### Longitudinal speed of sound and Debye temperature of crystals of space group Imm2

This table holds longitudinal speed of sound and Debye temperature of 8 crystals of space group Imm2. Each value is a Stillinger-Weber result from LAMMPS.

```
crystal	longitudinal speed of sound (km/s)	elastic Debye temperature (K)
Cd4HgTe4S	3.448	190.3
Hg5TeSe3S	3.034	161.6
Zn2Hg3Te5	3.101	161.6
CdHg4Se5	3.211	180.4
Hg5TeSe2S2	3.121	166.5
Hg5Te4S	2.866	143.8
ZnCd2Hg2Te5	3.164	167.6
Cd5TeSe4	3.906	238.0
```

3.906 km/s for Cd5TeSe4 is the highest longitudinal speed of sound listed. The lowest is 2.866 km/s, for Hg5Te4S. Sorting by longitudinal speed of sound brings out a trend. A higher longitudinal speed of sound generally means a higher Debye temperature. Averaged over the 4 crystals that contain cadmium, the longitudinal speed of sound comes to 3.432 km/s. Over the others it comes to 3.030 km/s.